## Table of band gaps for crystals of four elements

This table gathers calculated band gaps for 7 crystals of four elements. The calculations were done in GPAW 26.7.0 with PBE+U. The crystal structures had been relaxed with PBE before these calculations. We list the mean atomic mass for reference. It is worked out from the formula, not from the calculations.

```
crystal     structure  band gap (eV)  mean atomic mass (u)
BaSrCuO3         Imm2          0.000                 56.08
BaSrCuO3         C2/m          0.000                 56.08
Rb3Cr2AgO8      P-3m1          2.696                 42.59
KV2SbO8           R-3          2.870                 32.56
LiMnAsO4          I-4          2.438                 28.69
Li3V2SbO6        C2/m          0.948                 28.37
K3NaCr2O8       P-3m1          3.178                 26.59
```

On the whole, the mean atomic mass goes down as the band gap goes up: where the band gap is larger, the mean atomic mass tends to be lower. The tendency does not hold everywhere. Compare Rb3Cr2AgO8 and Li3V2SbO6: the band gap is 2.696 eV for Rb3Cr2AgO8 and 0.948 eV for Li3V2SbO6, while the mean atomic mass is 42.59 u for Rb3Cr2AgO8 and 28.37 u for Li3V2SbO6, so the mean atomic mass of Rb3Cr2AgO8 is higher.